## Net spin moment per atom, degree of spin polarisation near the Fermi level and density of states near the Fermi level calculated for crystals of four elements

This table reports the net spin moment per atom, degree of spin polarisation near the Fermi level and density of states near the Fermi level of 11 crystals of four elements, calculated with rev-vdW-DF2 using VASP. The geometries used here come from an earlier relaxation with PBEsol. The mean atomic mass is not a calculated result but follows directly from the chemical formula.

| crystal | net moment per atom (μB) | degree of spin polarisation (%) | DOS within 0.2 eV of the Fermi level (states/eV per atom) | mean atomic mass (u) |
|---|---|---|---|---|
| La2AlFeO6 (P4/mmm) | 0.223 | 59.6 | 0.3 | 45.66 |
| Sr2ZrRuO6 (I4/m) | 0.202 | 92.7 | 0.3 | 46.35 |
| La2AlRuO6 (P4/mmm) | 0.040 | 10.7 | 0.3 | 50.19 |
| BaVSO2 (Pmm2) | 0.164 | 74.3 | 0.4 | 50.47 |
| BaSrRu2O6 (Imm2) | 0.342 | 9.7 | 0.5 | 52.31 |
| Mn3Ni3AsP2 (P-6) | 0.748 | 62.9 | 0.6 | 53.08 |
| NbCoAgRu (Pmmm) | 0.180 | 62.3 | 0.7 | 90.19 |
| FeCoNiPt (Pmmm) | 1.368 | 39.1 | 0.7 | 92.14 |
| MnFeNiPt (P4mm) | 1.815 | 35.4 | 0.8 | 91.14 |
| CoNiCuPt (Pmmm) | 0.661 | 64.2 | 1.4 | 94.06 |
| CoNiPtRu (Pmmm) | 0.567 | 11.8 | 1.7 | 103.44 |

Moving to entries with a higher mean atomic mass, one usually finds that the density of states near the Fermi level is higher as well. One deviation concerns FeCoNiPt and MnFeNiPt, where the mean atomic mass is higher for FeCoNiPt (92.14 u, compared with 91.14 u for MnFeNiPt) but the density of states near the Fermi level of FeCoNiPt (0.7 states/eV per atom) is lower than that of MnFeNiPt (0.8 states/eV per atom). Splitting the table into the 4 crystals that contain platinum and the rest gives mean values of density of states near the Fermi level of 1.1 states/eV per atom and 0.4 states/eV per atom, respectively.